Using VASP with r2SCAN, we calculated the density and density of states near the Fermi level of 7 crystals of space group P3m1. The table summarises these values.

```
crystal	density (g/cm³)	DOS within 0.2 eV of the Fermi level (states/eV per atom)
SiSn3	5.1	0.05
Al2InBSb4	4.9	0.06
Si3Ge2C	3.8	0.09
VMoN2	7.8	0.40
WMoSi2C4	6.9	0.42
VRuCN	7.9	0.49
TiTaC	9.9	0.88
```

There is a general tendency for the density of states near the Fermi level to be higher in crystals whose density is higher. Compare SiSn3 with Si3Ge2C. Although the density of SiSn3 (5.1 g/cm³) is higher than that of Si3Ge2C (3.8 g/cm³), the density of states near the Fermi level of SiSn3 (0.05 states/eV per atom) is lower than that of Si3Ge2C (0.09 states/eV per atom). The mean density is 5.3 g/cm³ among the 3 crystals that contain silicon and 7.6 g/cm³ among the rest. A word of caution: such calculations say nothing about whether all of these crystals can be made, and some of them exist only on paper.